For 11 crystals that contain indium, the density and mean nearest-neighbour distance given here were obtained from calculations with PET-MAD-S 1.6, performed in UPET 0.3.1. Unlike the other quantities, the mean atomic mass is determined by the formula alone and was not calculated.

```
crystal       structure  density (g/cm³)  mean nearest-neighbour distance (Å)  mean atomic mass (u)
Ga3InN4           I-42m             6.40                               1.9767                  47.5
AlGaIn2P4           I-4             4.09                               2.4153                  56.3
GaInAsP            P3m1             4.97                               2.4378                  72.6
Al2In3As2P3          Cm             4.35                               2.4423                  64.1
Ga2In3As5           R3m             5.44                               2.5287                  85.9
AlGaIn2SbAs3         Pm             5.18                               2.5390                  84.1
GaIn3As4             Cm             5.49                               2.5500                  89.2
CsKInAgCl6        F-43m             3.54                               2.7780                  60.7
In2CdTe4          I-42m             5.62                               2.8235                 121.8
InAuPd2          P4/mmm            13.03                               2.8328                 131.2
La4Mg3InAg8       Pm-3m             7.08                               3.1192                 100.4
```

Of all the entries, La4Mg3InAg8 shows the largest mean nearest-neighbour distance (3.1192 Å), while Ga3InN4 shows the smallest mean nearest-neighbour distance (1.9767 Å). In general, the mean atomic mass tends to be higher where the mean nearest-neighbour distance is larger. One deviation concerns CsKInAgCl6 and Ga2In3As5. The mean nearest-neighbour distance is larger for CsKInAgCl6, at 2.7780 Å against 2.5287 Å, but the mean atomic mass of CsKInAgCl6, 60.7 u, is lower than that of Ga2In3As5, 85.9 u. CsKInAgCl6 and In2CdTe4 have nearly the same mean nearest-neighbour distance, 2.7780 Å and 2.8235 Å, yet their mean atomic masses differ clearly, at 60.7 u and 121.8 u.